### Crystals that contain bromine: calculated mean nearest-neighbour distance and band gap

Using PBE within VASP 6.6.1, we calculated the mean nearest-neighbour distance and band gap of 9 crystals that contain bromine. The results are collected in the table. Unlike the other columns, the mean atomic mass is determined by the formula alone and not by the calculations.

```
crystal	structure	mean atomic mass (u)	mean nearest-neighbour distance (Å)	band gap (eV)
KBr	CsCl type	59.50	3.50	3.869
InTlIBr	P4mm	131.50	3.45	1.639
BaBr2	fluorite	99.05	3.36	4.563
Rb2SrSnIBr5	Pmmm	90.37	3.19	1.400
Cs2TlBiBr6	P4/mmm	115.86	3.18	0.000
MoTeBr	F-43m	101.15	2.71	0.406
Zn2AsBr	R-3m	71.40	2.68	0.000
MgCuSbBr	P4/mmm	72.38	2.68	0.000
SbBrO2	P4/mmm	58.42	2.15	0.000
```

In general, the band gap is larger where the mean nearest-neighbour distance is larger, although the relation is not strict. A counterexample is given by KBr and BaBr2. With a mean nearest-neighbour distance of 3.50 Å, KBr exceeds BaBr2 (3.36 Å) in this respect, but its band gap, 3.869 eV, is smaller than the 4.563 eV found for BaBr2. Although KBr and InTlIBr have nearly the same mean nearest-neighbour distance (3.50 Å and 3.45 Å), their band gap differs clearly, at 3.869 eV and 1.639 eV.